This entry collects minimum direct gap, effective electron mass and mean nearest-neighbour distance for 9 crystals that contain zirconium. The values come from PBEsol calculations carried out in the unnamed plane-wave code. Mean atomic masses are taken from the chemical formula rather than from the calculations.

```
crystal                    minimum direct gap (eV)  electron mass (mₑ)  mean atomic mass (u)  mean nearest-neighbour distance (Å)
ZrSiO4 (P2_1/c)                                2.7               0.978                  30.6                                1.823
Sr2ZrGeO6 (Amm2)                               2.7               0.352                  43.5                                2.051
Zr3HfO8 (C222)                                 4.0               0.615                  48.3                                2.061
KScZr2O6 (Amm2)                                3.8               1.457                  36.2                                2.085
SrSc2ZrO6 (Pmc2_1)                             3.7               1.440                  36.5                                2.096
Sc2Zr2O7 (Fd-3m)                               1.7               0.656                  34.9                                2.097
Zr3HfO8 (R-3m)                                 3.7               0.816                  48.3                                2.187
Sr2ZrHfO6 (P4/mmm)                             3.7               0.485                  54.1                                2.226
PbZrO3 (cubic perovskite)                      2.4               0.265                  69.3                                2.242
```

As a rule, though not always, a higher mean atomic mass comes with a larger mean nearest-neighbour distance. The tendency does not hold for Sr2ZrGeO6 and Sc2Zr2O7. Although Sr2ZrGeO6 has a higher mean atomic mass (43.5 u, against 34.9 u for Sc2Zr2O7), its mean nearest-neighbour distance of 2.051 Å is smaller than the 2.097 Å of Sc2Zr2O7. The same departure is seen for Zr3HfO8 (C222) relative to SrSc2ZrO6, where Zr3HfO8 (C222) has the higher mean atomic mass (48.3 u against 36.5 u) and yet a mean nearest-neighbour distance that is smaller (2.061 Å versus 2.096 Å). Of the crystals listed, PbZrO3 has the largest mean nearest-neighbour distance (2.242 Å) and ZrSiO4 the smallest (1.823 Å).